## Crystals of space group R3m that contain nitrogen, calculated mean nearest-neighbour distance and lattice parameter c

For 11 crystals of space group R3m that contain nitrogen, the mean nearest-neighbour distance and lattice parameter c were calculated with PBE+D3(BJ) in GPAW and are given in the table. No calculation lies behind the mean atomic mass. The formula fixes it.

| crystal | mean atomic mass (u) | mean nearest-neighbour distance (Å) | c (Å) |
|---|---|---|---|
| Zn2NCl | 45.1 | 2.0494 | 19.29 |
| AlAgNCl | 46.1 | 2.0681 | 18.54 |
| Al2PN | 24.7 | 2.0286 | 17.38 |
| CdSiN2 | 42.1 | 1.8349 | 17.15 |
| GaInN2 | 53.1 | 2.0200 | 16.67 |
| ZnSnN2 | 53.0 | 2.0438 | 16.43 |
| MgSiN2 | 20.1 | 1.7866 | 15.86 |
| AlBPN | 20.7 | 1.7651 | 15.86 |
| ZnGeN2 | 41.5 | 1.8868 | 15.85 |
| ZnSiN2 | 30.4 | 1.7828 | 15.55 |
| GaAlN2 | 31.2 | 1.9135 | 15.52 |

Lattice parameter c ranges from 15.52 Å for GaAlN2 to 19.29 Å for Zn2NCl. Crystals with a larger lattice parameter c mostly have a larger mean nearest-neighbour distance as well. Compare AlBPN with GaAlN2: lattice parameter c 15.86 Å against 15.52 Å, mean nearest-neighbour distance 1.7651 Å against 1.9135 Å. The lattice parameter c of AlBPN is larger, yet its mean nearest-neighbour distance is smaller. Down the group, lattice parameter c rises at each step: ZnSiN2 15.55 Å, ZnGeN2 15.85 Å, ZnSnN2 16.43 Å.